For 9 crystals that contain germanium, we calculated the formation energy, volume per atom, density of states near the Fermi level and density with r2SCAN, using VASP 6.6.1. The results are collected in the table below.

| crystal | structure | formation energy (eV/atom) | volume per atom (Å³) | DOS within 0.2 eV of the Fermi level (states/eV per atom) | density (g/cm³) |
|---|---|---|---|---|---|
| ReGe | P2_13 | 0.1494 | 14.715 | 0.683 | 14.6 |
| NiRh2Ge3 | P-3m1 | -0.1711 | 13.730 | 0.487 | 9.7 |
| Ni2PdPtSiGe3 | Pm | -0.3987 | 14.476 | 0.315 | 9.5 |
| CoNi3SiGe | P3m1 | -0.2894 | 10.977 | 0.563 | 8.5 |
| V3WSi2Ge2 | Pm | -0.1198 | 14.079 | 0.594 | 7.9 |
| GeSn6C | Cm | 0.4008 | 28.292 | 0.179 | 5.8 |
| CuGe2Te2Se | Imm2 | -0.0549 | 25.735 | 0.445 | 5.8 |
| ZrGe5Sn4 | R3m | 0.1330 | 29.003 | 0.198 | 5.3 |
| SiGe | Iba2 | 0.1940 | 19.566 | 0.074 | 4.3 |

At the top of the range in density of states near the Fermi level sits ReGe with 0.683 states/eV per atom, and at the bottom SiGe with 0.074 states/eV per atom. The density and the density of states near the Fermi level broadly follow each other in this table: where one is higher, the other is mostly higher. Against the tendency, the density of states near the Fermi level of NiRh2Ge3 is lower than that of V3WSi2Ge2 (0.487 states/eV per atom against 0.594 states/eV per atom), even though NiRh2Ge3 has the higher density (9.7 g/cm³ against 7.9 g/cm³).